**Calculated mean nearest-neighbour distance and surface energy of films that contain zinc**

The mean nearest-neighbour distance and surface energy of 14 films that contain zinc are given in the table below. None of these values is measured: each was calculated with MACE-MPA-0 in MACE 0.3.16.

```
crystal          crystal structure    film  mean nearest-neighbour distance (Å)  surface energy (J/m²)
Zn2AgBO4(100)                I-42m   4.7 Å                                1.705                    1.1
ScZnAlO4(11-20)                R3m   4.8 Å                                1.884                    1.2
ZnSnO3(0001)                   R-3   4.7 Å                                1.957                    0.4
TaZn2N3(100)                Cmc2_1  14.6 Å                                1.959                    0.9
MgZnCdO3(100)                 Imm2   8.3 Å                                1.997                    1.0
Mg3ZnO4(010)                  C2/m   7.5 Å                                2.054                    1.9
Mg4ZnO5(001)                  Immm  14.9 Å                                2.082                    2.0
Zn2BeSeS2(010)                Imm2   5.6 Å                                2.209                    0.5
CdZnS2(11-20)                  R3m   7.9 Å                                2.374                    0.3
Zn2GaNi3(110)               P4/mmm   3.9 Å                                2.471                    1.4
Zn3Ag(11-20)                 P-6m2   8.6 Å                                2.618                    0.7
ZnPdRuPb(110)                 P4mm   4.6 Å                                2.628                    0.6
Ti2ZnPt(110)                  P4mm   9.1 Å                                2.634                    1.4
Ti2ZnAg(110)                P4/mmm   8.0 Å                                2.749                    1.4
```

For these crystals, the surface energy and the mean nearest-neighbour distance seem to vary independently of each other. Looking at the mean nearest-neighbour distance, the two ends of the range are Ti2ZnAg(110) at 2.749 Å and Zn2AgBO4(100) at 1.705 Å.